The table below lists the mean nearest-neighbour distance and density of 7 crystals of space group P-43m that contain selenium, which I calculated with PET-MAD-S 1.6+D3(BJ) in UPET 0.3.1.

```
crystal   mean nearest-neighbour distance (Å)  density (g/cm³)
Hg4Te3Se                                 2.75            7.845
Cd4Te3Se                                 2.73            5.736
Cd4TeSe3                                 2.67            5.656
Cd4Se3S                                  2.58            5.429
Cd4SeS3                                  2.55            5.029
Be4Te3Se                                 2.33            4.967
Be4TeSe3                                 2.26            4.573
```

Every crystal held the same position whether the table was sorted by mean nearest-neighbour distance or by density. The smallest mean nearest-neighbour distance belonged to Be4TeSe3 (2.26 Å) and the largest mean nearest-neighbour distance to Hg4Te3Se (2.75 Å).